# Computed band gaps of crystals that contain calcium

Here are the calculated band gaps for 14 crystals that contain calcium, obtained with HSE06@PBE in GPAW 26.7.0. The geometries come from a prior relaxation with PBEsol. The mean atomic mass in the table is not a calculated result. It follows from the formula.

<table>
<tr><th>crystal</th><th>structure</th><th>band gap (eV)</th><th>mean atomic mass (u)</th></tr>
<tr><td>CaMgH4</td><td>I4_1md</td><td>4.4</td><td>11</td></tr>
<tr><td>CaC2</td><td>C2/c</td><td>3.1</td><td>21</td></tr>
<tr><td>CaF2</td><td>Pnma</td><td>10.1</td><td>26</td></tr>
<tr><td>K2CaF4</td><td>I4/mmm</td><td>8.2</td><td>28</td></tr>
<tr><td>CaCS3</td><td>R-3c</td><td>2.4</td><td>30</td></tr>
<tr><td>CaMg3S4</td><td>Pm-3m</td><td>3.5</td><td>30</td></tr>
<tr><td>Ca2NCl</td><td>P-3m1</td><td>3.5</td><td>32</td></tr>
<tr><td>Ca2ZrHfO6</td><td>I4/m</td><td>5.9</td><td>45</td></tr>
<tr><td>CaSnO2</td><td>P4mm</td><td>2.4</td><td>48</td></tr>
<tr><td>Ca3SbN</td><td>Pm-3m</td><td>1.3</td><td>51</td></tr>
<tr><td>CaHfSnPbO6</td><td>F-43m</td><td>4.9</td><td>64</td></tr>
<tr><td>CaMgAsI</td><td>Pmm2</td><td>1.8</td><td>67</td></tr>
<tr><td>Ba2CaWS6</td><td>I4/m</td><td>1.2</td><td>69</td></tr>
<tr><td>CaPbS2</td><td>P4/mmm</td><td>0.8</td><td>78</td></tr>
</table>

Of the crystals in the table, CaF2 has the largest band gap, 10.1 eV, and CaPbS2 the smallest band gap, 0.8 eV. On the whole, the mean atomic mass is lower where the band gap is larger. CaHfSnPbO6 and CaCS3 go against this. The band gap of CaHfSnPbO6 is larger (4.9 eV against 2.4 eV), but its mean atomic mass is higher (64 u against 30 u). Ca2ZrHfO6 and CaC2 do not fit the tendency either. With 5.9 eV, the band gap of Ca2ZrHfO6 is larger than the 3.1 eV of CaC2, but the mean atomic mass of Ca2ZrHfO6 is higher, at 45 u against 21 u. Split the table by whether the crystals contain sulfur: the 4 that do average 2.0 eV in band gap, the others 4.6 eV.